## Calculated degree of spin polarisation near the Fermi level, maximum atomic spin moment and density of states near the Fermi level for crystals of three elements

We calculated degree of spin polarisation near the Fermi level, maximum atomic spin moment and density of states near the Fermi level for 11 crystals of three elements with HISS, running the unnamed code. The values follow. Relaxation of the structures was done earlier, with PBEsol. Unlike the other columns, mean atomic mass is taken from the formula, not calculated.

| crystal | mean atomic mass (u) | degree of spin polarisation (%) | max. spin moment of an atom (μB) | DOS within 0.2 eV of the Fermi level (states/eV per atom) |
|---|---|---|---|---|
| MnInPd2 (Heusler) | 95.6 | 13 | 4.56 | 0.299 |
| MnPtGe (P6_3/mmc) | 107.5 | 9 | 4.35 | 0.236 |
| MnNiSn (P6_3/mmc) | 77.4 | 9 | 4.25 | 0.223 |
| MnGaNi (P6_3/mmc) | 61.1 | 16 | 4.13 | 0.241 |
| MnRuGe (P6_3/mmc) | 76.2 | 34 | 4.06 | 0.290 |
| MnNiSi (P6_3/mmc) | 47.2 | 24 | 3.96 | 0.204 |
| MnCoGe (P6_3/mmc) | 62.2 | 5 | 3.89 | 0.214 |
| MnAlGe (P4/nmm) | 51.5 | 48 | 3.56 | 0.286 |
| Sc2GaCo (P4/mmm) | 54.6 | 1 | 1.74 | 0.298 |
| Sc2InCo (P4/mmm) | 65.9 | 13 | 1.73 | 0.307 |
| Sc2AlCo (P4/mmm) | 44.0 | 0 | 1.72 | 0.329 |

- Crystals with a higher mean atomic mass mostly have a larger maximum atomic spin moment as well.
- The tendency fails for Sc2InCo and MnNiSi: mean atomic mass 65.9 u against 47.2 u, maximum atomic spin moment 1.73 μB against 3.96 μB. The crystal with the higher mean atomic mass, Sc2InCo, has the smaller maximum atomic spin moment.
- For the 8 crystals that contain manganese, the maximum atomic spin moment averages 4.09 μB. The remaining crystals average 1.73 μB.